## Calculated maximum zone-centre phonon frequency without LO shift, formation energy and shear modulus of crystals of space group Pm

For 12 crystals of space group Pm, the maximum zone-centre phonon frequency without LO shift, formation energy and shear modulus were calculated with SevenNet-0+D3(BJ) in SevenNet and are given in the table.

| crystal | max. phonon at Γ, no LO shift (cm⁻¹) | formation energy (eV/atom) | shear modulus (GPa) |
|---|---|---|---|
| SiGeSn2O8 | 832 | −1.9443 | 104.24 |
| Mg2CdSnO4 | 597 | −1.8600 | 39.15 |
| MgHg3O4 | 501 | −0.8571 | 10.32 |
| Al8As3P5 | 414 | −0.5276 | 31.52 |
| Mo2TeSeS2 | 400 | −0.7700 | 16.08 |
| Ga8As3P5 | 337 | −0.3712 | 29.60 |
| In8As3P5 | 330 | −0.1666 | 23.60 |
| Mo4Te3Se5 | 319 | −0.5830 | 16.66 |
| Zr3HfSe6S2 | 305 | −1.4157 | 18.94 |
| Ga3InSe2S2 | 302 | −0.6195 | 13.43 |
| Ga2BiSbTe6 | 193 | −0.2172 | 9.45 |
| ScBi2SbTe4Se2 | 188 | −0.5038 | 11.59 |

The maximum zone-centre phonon frequency without LO shift ranges from 188 cm⁻¹ for ScBi2SbTe4Se2 to 832 cm⁻¹ for SiGeSn2O8. Crystals with a higher shear modulus tend to have a higher maximum zone-centre phonon frequency without LO shift. Zr3HfSe6S2 and MgHg3O4 are one exception to this tendency: Zr3HfSe6S2 has the higher shear modulus (18.94 GPa against 10.32 GPa), yet its maximum zone-centre phonon frequency without LO shift is lower (305 cm⁻¹ against 501 cm⁻¹). The series Al8As3P5 414 cm⁻¹, Ga8As3P5 337 cm⁻¹, In8As3P5 330 cm⁻¹ shows a maximum zone-centre phonon frequency without LO shift that falls with every step down the group. The mean maximum zone-centre phonon frequency without LO shift is 643 cm⁻¹ for the 3 crystals that contain oxygen and 310 cm⁻¹ for the others. A calculated result does not prove that a crystal can be made. Some of the crystals in this set exist only on paper.